# Crystals of three elements, calculated mean nearest-neighbour distance and formation energy

The table lists mean nearest-neighbour distance and formation energy for 10 crystals of three elements. All values were calculated with PBE in Quantum ESPRESSO.

```
crystal            mean nearest-neighbour distance (Å)  formation energy (eV/atom)
Cu2PdRh3 (P-62m)                                2.6700                        0.10
NiPtRu2 (P3m1)                                  2.5907                        0.03
Hg5Te3Se2 (I-4m2)                               2.7967                       -0.16
Hg2SeS (Cm)                                     2.6283                       -0.16
Li2CS3 (P6_3/mcm)                               2.0332                       -0.52
AlGa7N8 (F-43m)                                 1.9483                       -0.57
TiAgS2 (R3m)                                    2.5402                       -0.84
ZnCuO2 (P-4m2)                                  1.9854                       -0.85
GaAsO4 (P3_121)                                 1.7479                       -1.41
LuSc3O6 (R3)                                    2.0798                       -3.54
```

Where the mean nearest-neighbour distance is larger, the formation energy is mostly higher too. The tendency does not hold for LuSc3O6 and AlGa7N8. Here LuSc3O6 has the larger mean nearest-neighbour distance, 2.0798 Å against 1.9483 Å, but a lower formation energy, -3.54 eV/atom against -0.57 eV/atom. Hg5Te3Se2 has the largest mean nearest-neighbour distance in the table, at 2.7967 Å. GaAsO4 has the smallest, at 1.7479 Å.